### Calculated band gaps for crystals of four elements

Below you find the band gaps for 12 crystals of four elements. The numbers are calculated values. We used HSE06 in VASP 6.6.1. Before these calculations, the structures had been relaxed with r2SCAN. The mean atomic mass is not a calculated result. It follows from the formula.

| crystal | mean atomic mass (u) | band gap (eV) |
|---|---|---|
| Mg2Sc3GaO8 (R-3m) | 27.23 | 5.46 |
| LaSc3Al4O12 (Im-3m) | 28.68 | 3.15 |
| CoNiIrSi6 (P3m1) | 53.15 | 0.00 |
| Y3Ta2Al3O14 (C2) | 42.43 | 5.04 |
| Si2Ge4SnPb (I-4) | 84.07 | 0.48 |
| Ga4InAg3S8 (P4/m) | 60.86 | 0.98 |
| TiTaMoC3 (P3m1) | 60.13 | 0.00 |
| In2GeTe2S2 (Imm2) | 88.80 | 0.00 |
| ZnInBiTe (R3m) | 129.19 | 0.00 |
| Bi4TeSeO4 (Cmmm) | 110.65 | 0.67 |
| Al2GaInS6 (P-6m2) | 43.09 | 1.25 |
| CaMgC2O6 (R-3) | 18.44 | 7.20 |

Crystals with a higher mean atomic mass tend to have a smaller band gap. Take Bi4TeSeO4 and CoNiIrSi6. The mean atomic mass of Bi4TeSeO4 is higher, 110.65 u against 53.15 u. But its band gap is larger, 0.67 eV against 0.00 eV.

Among the crystals that contain oxygen, 5 in all, the mean band gap is 4.30 eV. Among the others it is 0.39 eV. The mean atomic mass of Y3Ta2Al3O14 is 42.43 u, that of Al2GaInS6 is 43.09 u. These are close. Yet the band gap is 5.04 eV for Y3Ta2Al3O14 and 1.25 eV for Al2GaInS6.